## Crystals with the zinc-blende structure: volume per atom, band gap and density from calculation

For 9 crystals with the zinc-blende structure, the volume per atom, band gap and density were calculated with SCAN in VASP, and the table gathers the results. One column stands apart: the mean atomic mass follows from the composition, not from the calculations.

```json
[
  {"crystal": "BeTe", "mean atomic mass (u)": 68.3, "volume per atom (Å³)": 22.434, "band gap (eV)": 2.245, "density (g/cm³)": 5.056},
  {"crystal": "BeO", "mean atomic mass (u)": 12.5, "volume per atom (Å³)": 6.814, "band gap (eV)": 7.784, "density (g/cm³)": 3.048},
  {"crystal": "SnSb", "mean atomic mass (u)": 120.2, "volume per atom (Å³)": 39.224, "band gap (eV)": 0.000, "density (g/cm³)": 5.090},
  {"crystal": "TiGe", "mean atomic mass (u)": 60.2, "volume per atom (Å³)": 24.556, "band gap (eV)": 0.384, "density (g/cm³)": 4.074},
  {"crystal": "ScN", "mean atomic mass (u)": 29.5, "volume per atom (Å³)": 14.529, "band gap (eV)": 2.786, "density (g/cm³)": 3.369},
  {"crystal": "BeSe", "mean atomic mass (u)": 44.0, "volume per atom (Å³)": 17.115, "band gap (eV)": 3.106, "density (g/cm³)": 4.268},
  {"crystal": "HgTe", "mean atomic mass (u)": 164.1, "volume per atom (Å³)": 34.166, "band gap (eV)": 0.000, "density (g/cm³)": 7.975},
  {"crystal": "HgSe", "mean atomic mass (u)": 139.8, "volume per atom (Å³)": 29.116, "band gap (eV)": 0.000, "density (g/cm³)": 7.972},
  {"crystal": "BeS", "mean atomic mass (u)": 20.5, "volume per atom (Å³)": 14.349, "band gap (eV)": 3.590, "density (g/cm³)": 2.377}
]
```

The largest volume per atom in the table belongs to SnSb, at 39.224 Å³, and the smallest volume per atom to BeO, at 6.814 Å³. Crystals with a larger volume per atom tend to have a smaller band gap. The rule does not hold for every pair. BeSe has a larger volume per atom than ScN (17.115 Å³ against 14.529 Å³), yet a larger band gap (3.106 eV against 2.786 eV). Replacing one element, step by step, by the one below it in the same group raises the volume per atom throughout: BeO 6.814 Å³, BeS 14.349 Å³, BeSe 17.115 Å³, BeTe 22.434 Å³.